### Notes on Young's modulus, longitudinal speed of sound, mean nearest-neighbour distance and Debye temperature of crystals that contain aluminium

I ran PET-OMat-S+D3(BJ) calculations in UPET for 14 crystals that contain aluminium and collected their Young's modulus, longitudinal speed of sound, mean nearest-neighbour distance and Debye temperature in the table below.

| crystal | Young's modulus (GPa) | longitudinal speed of sound (km/s) | mean nearest-neighbour distance (Å) | elastic Debye temperature (K) |
|---|---|---|---|---|
| AlGaCuAgTe4 (I-4) | 47 | 3.6 | 2.5979 | 192.7 |
| InAlSb2 (R3m) | 52 | 3.8 | 2.7058 | 209.7 |
| SrAlInS4 (Ama2) | 57 | 4.4 | 2.4037 | 291.9 |
| AlGaCu2Te4 (I-4) | 62 | 3.9 | 2.5741 | 226.3 |
| Al2GaSbAs2 (P3m1) | 87 | 5.0 | 2.4893 | 317.0 |
| AlGa2In2P5 (C222) | 100 | 5.6 | 2.4052 | 364.0 |
| Al2GaAs3 (Cc) | 100 | 5.4 | 2.4548 | 357.9 |
| Al2AsP (Pmn2_1) | 108 | 6.7 | 2.3818 | 442.3 |
| YAlIn2N4 (P1) | 136 | 6.0 | 2.0134 | 409.1 |
| AlGaRu (Fdd2) | 234 | 6.1 | 2.5659 | 469.4 |
| Al3GaRu2 (C2) | 244 | 6.5 | 2.5639 | 507.8 |
| AlGa9In2N12 (P31m) | 245 | 7.0 | 1.9548 | 580.1 |
| Sc3AlIn2N6 (P2/m) | 325 | 8.0 | 2.1971 | 701.5 |
| AlHO2 (Pa-3) | 356 | 10.6 | 1.3809 | 1097.2 |

Of all entries, AlHO2 comes out with the highest Young's modulus (356 GPa). The lowest Young's modulus is that of AlGaCuAgTe4, at 47 GPa. Sorting by Young's modulus roughly sorts by Debye temperature too, since higher Young's moduli tend to come with higher Debye temperatures.

I note AlGaCu2Te4 against SrAlInS4 as an exception: the Young's modulus is 62 GPa vs. 57 GPa, so the Young's modulus of AlGaCu2Te4 is higher, while its Debye temperature, 226.3 K, is lower than the 291.9 K I get for SrAlInS4. Averaged over the 3 crystals that contain nitrogen, the Young's modulus is 235 GPa. For the rest it is 132 GPa.